# Reading a table of single layers: band gap and mean nearest-neighbour distance

We begin with a table of 8 single layers, giving the band gap and mean nearest-neighbour distance of each as calculated with revPBE+D3(BJ) in the program SIESTA.

```
crystal     band gap (eV)  mean nearest-neighbour distance (Å)
ZnAl2S4             0.000                                 2.28
Ga2SeS              2.422                                 2.43
In2SeS              1.862                                 2.62
SnSeS               0.951                                 2.66
Sn4TeSe4S3          0.740                                 2.70
InSbTe2S            0.271                                 2.87
BiSbTe2S            1.014                                 2.94
BiSbTe2Se           0.896                                 3.03
```

Looking down the band gap column, the values run from 0.000 eV for ZnAl2S4 up to 2.422 eV for Ga2SeS. Knowing the band gap of a crystal in this table tells us little about its mean nearest-neighbour distance. The 5 crystals that contain selenium have a mean band gap of 1.374 eV, while the others average 0.428 eV.